The table below lists the density of states near the Fermi level and change in volume per atom of 9 point defects in crystals that contain aluminium, calculated with PBEsol in Quantum ESPRESSO.

```
crystal,crystal structure,defect,DOS within 0.4 eV of the Fermi level (states/eV per atom),change in volume (%)
AlIn2Sb2As,P3m1,"Sn-doped, cell of 24 atoms",0.133,-0.312
Al2Cu4Pt,R3m,25% Cd,0.363,11.014
Ta3Al2Mo3C4,P3m1,16.7% Nb,0.396,0.732
BaAl9Fe2,P6/mmm,16.7% Au,0.433,2.160
AlNi,CsCl type,25% Ga,0.455,0.315
Al2CoRu,R-3m,"Zn-doped, cell of 32 atoms",0.469,1.264
BaAlSi,P-6m2,"Ca-doped, cell of 24 atoms",0.500,-2.218
YAlPd,P-62m,"Zn-doped, cell of 27 atoms",0.664,0.148
AlRu,R-3m,"Sn-doped, −1.5% biaxial strain in the (111) plane, cell of 32 atoms",0.689,0.934
```

Al2Cu4Pt with 25% Cd has the largest change in volume per atom in the table, at 11.014 %, whereas the smallest change in volume per atom belongs to Ca-doped BaAlSi, at -2.218 %. In this table there is no clear relation between the change in volume per atom and the density of states near the Fermi level.